For 10 crystals of space group R-3c, the band gap and maximum atomic spin moment were calculated with PBE in VASP. The results are listed in the table below. Before these calculations, the structures had been relaxed with a different method, PBEsol. The mean atomic masses are determined by the formulas, not by the calculations.

| crystal | band gap (eV) | max. spin moment of an atom (μB) | mean atomic mass (u) |
|---|---|---|---|
| ScTiO3 | 0.00 | 0.76 | 28.16 |
| Fe2O3 | 0.00 | 0.94 | 31.94 |
| V2O3 | 0.00 | 1.03 | 29.98 |
| VBO3 | 0.00 | 1.91 | 21.95 |
| Cr2O3 | 1.55 | 2.56 | 30.40 |
| CoCO3 | 0.28 | 2.61 | 23.79 |
| CrF3 | 1.19 | 2.84 | 27.25 |
| FeCO3 | 0.00 | 3.60 | 23.17 |
| FeF3 | 1.64 | 4.03 | 28.21 |
| MnCO3 | 2.19 | 4.45 | 22.99 |

Crystals with a larger maximum atomic spin moment tend to have a larger band gap. FeCO3 and Cr2O3 run against this tendency. Although the maximum atomic spin moment of FeCO3 is larger, 3.60 μB as against 2.56 μB, its band gap (0.00 eV) is smaller than that of Cr2O3 (1.55 eV). The maximum atomic spin moment hardly differs between Cr2O3 and CoCO3, 2.56 μB against 2.61 μB, whereas the band gap differs clearly, 1.55 eV against 0.28 eV.